The following table collects calculated density, density of states near the Fermi level and volume per atom for 7 crystals that contain gold. We obtain them with PBEsol in the unnamed code.

```
crystal     structure  density (g/cm³)  DOS within 0.2 eV of the Fermi level (states/eV per atom)  volume per atom (Å³)
LiAu        NiAs type             9.38                                                        0.2                 18.05
Al3Ni2Au3        P4mm            11.38                                                        0.4                 14.39
Cu3Au3Sn2        R-3m            12.82                                                        0.3                 16.50
Co2AgAu         P-6m2            12.54                                                        1.2                 13.99
Zr3Ag3Au2        Pmm2            11.14                                                        0.6                 18.47
Ag3Au3Sn2        R-3m            12.88                                                        0.2                 18.56
Zr2CuAuSi4      P-4m2             7.27                                                        0.4                 15.86
```

The lowest density belongs to Zr2CuAuSi4 (7.27 g/cm³), the highest density to Ag3Au3Sn2 (12.88 g/cm³). Across the table, the density of states near the Fermi level and the density vary without any evident connection. The mean density is 12.19 g/cm³ among the 3 crystals that contain silver, compared with 10.21 g/cm³ among the others.